Below are the formation energy, mean nearest-neighbour distance and density of 15 crystals of space group P4/mmm, as calculated using PBEsol in VASP.

```
crystal     formation energy (eV/atom)  mean nearest-neighbour distance (Å)  density (g/cm³)
K2NiCl4                         -1.406                               2.4608             2.38
NaZr2AlO6                       -2.387                               2.1607             4.14
Cu4BrCl3                         0.045                               2.7282             5.76
Sr2NbInO6                       -2.638                               2.1433             5.82
La6ZnAlC2                       -0.107                               2.7702             5.87
La2TiAlSe6                      -1.229                               2.6351             5.87
La2AlGaSe6                      -1.024                               2.6414             5.97
CsNb2TlO7                       -2.084                               2.1106             6.22
LaEuTi2O6                       -3.337                               2.1027             6.78
La3Al2RuO9                      -2.990                               2.0512             7.08
Zr2CO                           -1.838                               2.2990             7.15
LaEuMn2O6                       -2.622                               2.0614             7.42
La2In8Co                        -0.396                               3.0172             7.92
Fe2PdRu                          0.189                               2.5444            10.19
Mn2NiHg3                         0.261                               2.7600            13.00
```

There is a general tendency for the mean nearest-neighbour distance to be larger where the formation energy is higher. Compare Fe2PdRu with La2In8Co: formation energy 0.189 eV/atom against -0.396 eV/atom, mean nearest-neighbour distance 2.5444 Å against 3.0172 Å. Here the higher formation energy comes with a smaller mean nearest-neighbour distance, contrary to the tendency.